**Band gap, density and effective electron mass of crystals that contain aluminium**

Here we have 12 crystals that contain aluminium, and for each one the table lists the band gap, density and effective electron mass, all calculated with PBE in VASP.

```
crystal              band gap (eV)  density (g/cm³)  electron mass (mₑ)
AlGaSnO5 (P2/m)              2.050             5.24                0.28
YAlGaN3 (P2_1)               2.488             4.82                0.69
Zn3AlGa2Tl3O12 (Cm)          0.496             7.33                0.14
Y2Al5BN8 (P3m1)              1.560             3.83                0.34
AlGa2In2N5 (C222_1)          0.675             5.90                0.10
MgZnAl4O8 (Cm)               3.262             3.84                0.34
Mg6AlB3S12 (Pm)              2.074             2.32                1.18
SrMgTaAlO6 (F-43m)           1.887             5.93                0.37
LaAl2BiO6 (P4/nbm)           2.873             7.46                0.61
AlGaBP3 (C222_1)             1.231             3.20                0.34
ScAlIn2N4 (P3m1)             0.912             5.18                0.18
LaAlSnPbO6 (F-43m)           3.194             7.81                0.38
```

Broadly, crystals with a larger band gap also have a larger effective electron mass, though not every pair follows this. Not every pair fits. With 3.262 eV, MgZnAl4O8 has a larger band gap than Mg6AlB3S12 (2.074 eV), and still its effective electron mass of 0.34 mₑ is smaller than that of Mg6AlB3S12, 1.18 mₑ. Look also at AlGaSnO5 and Y2Al5BN8. With 2.050 eV against 1.560 eV, AlGaSnO5 has the larger band gap, but its effective electron mass of 0.28 mₑ is smaller than the 0.34 mₑ of Y2Al5BN8, so this pair breaks the tendency as well. Now AlGaSnO5 and Mg6AlB3S12 are almost equal in band gap, 2.050 eV and 2.074 eV, yet their effective electron mass differs clearly, 0.28 mₑ against 1.18 mₑ. Of all the crystals here, Mg6AlB3S12 gives the largest effective electron mass, 1.18 mₑ, and AlGa2In2N5 the smallest effective electron mass, 0.10 mₑ. Averaging the effective electron mass over the 3 crystals that contain magnesium gives 0.63 mₑ. Over the others it gives 0.34 mₑ.